### Computed maximum shift of a host atom, defect formation energy and maximum gap near the Fermi level for point defects in crystals that contain niobium

The table lists the maximum shift of a host atom, defect formation energy and maximum gap near the Fermi level of 8 point defects in crystals that contain niobium, which we calculate with r2SCAN in VASP.

```
crystal    crystal structure                                      defect  max. shift of a host atom (Å)  defect formation energy (eV)  max. gap near the Fermi level (eV)
KNbO3                   Amm2   O vacancy (5-fold site), cell of 29 atoms                          0.161                         6.161                                 2.1
LuNbO4                  P2/c                Nb vacancy, cell of 23 atoms                          0.204                        17.369                                 1.9
Ta3NbO10                  P1  O vacancy (site 1 of 10), cell of 27 atoms                          0.221                         6.579                                 2.1
NbAlPb2O6               Pmm2            H interstitial, cell of 31 atoms                          0.227                         1.335                                 1.6
LaNbO4                I4_1/a           Nb interstitial, cell of 25 atoms                          0.314                         3.022                                 2.6
LiNbO3                   R3c           Li interstitial, cell of 41 atoms                          0.407                        −0.570                                 3.5
Li7NbO6                   R3  Li vacancy (site 2 of 3), cell of 27 atoms                          0.435                         4.049                                 3.7
Rb3NbO8                I-42m           Rb interstitial, cell of 25 atoms                          0.919                         0.309                                 1.9
```

In most cases, the crystal with the higher defect formation energy has the smaller maximum shift of a host atom. The Li vacancy in Li7NbO6 departs from this trend: its defect formation energy is higher than that of the H interstitial in NbAlPb2O6 (4.049 eV against 1.335 eV), yet its maximum shift of a host atom is larger (0.435 Å against 0.227 Å). The maximum shift of a host atom ranges from 0.161 Å for the O vacancy in KNbO3 to 0.919 Å for the Rb interstitial in Rb3NbO8. We treat the defects as neutral and take the pure elements as the reservoirs for exchanged atoms.